This page collects shear modulus and Debye temperature for 11 crystals that contain copper. All values come from MACE-MPA-0 calculations in MACE.

\begin{tabular}{lrrr}
\hline
crystal & structure & shear modulus (GPa) & elastic Debye temperature (K) \\
\hline
MgCu7O8 & Pm & 16.4 & 261.91 \\
ScGaCu2O4 & P312 & 47.2 & 438.03 \\
CoCu3 & Imm2 & 53.8 & 362.59 \\
Cd2Cu2Ag2GeSnSe8 & C2 & 13.9 & 179.82 \\
InCuAg2 & Pmm2 & 20.9 & 194.03 \\
CdCu2SnO4 & C2/m & 30.1 & 307.34 \\
Nb2CoCu & P4/mmm & 47.6 & 320.51 \\
YGaCu2O4 & P-3m1 & 29.8 & 333.47 \\
In2Ni3Cu & P-6m2 & 42.9 & 304.44 \\
Al2Ni3Cu & P-6m2 & 62.7 & 442.97 \\
InCu3O2 & Cmme & 7.4 & 150.85 \\
\hline
\end{tabular}

Al2Ni3Cu shows the highest Debye temperature in the table, at 442.97 K, while InCu3O2 has the lowest, at 150.85 K. As a rule, where the Debye temperature is higher, the shear modulus is higher too. The tendency does not hold for YGaCu2O4 and In2Ni3Cu. With 333.47 K against 304.44 K, YGaCu2O4 has the higher Debye temperature, yet its shear modulus (29.8 GPa) is lower than that of In2Ni3Cu (42.9 GPa). Averaging the Debye temperature gives 216.44 K over the 3 crystals that contain indium and 330.83 K over the others.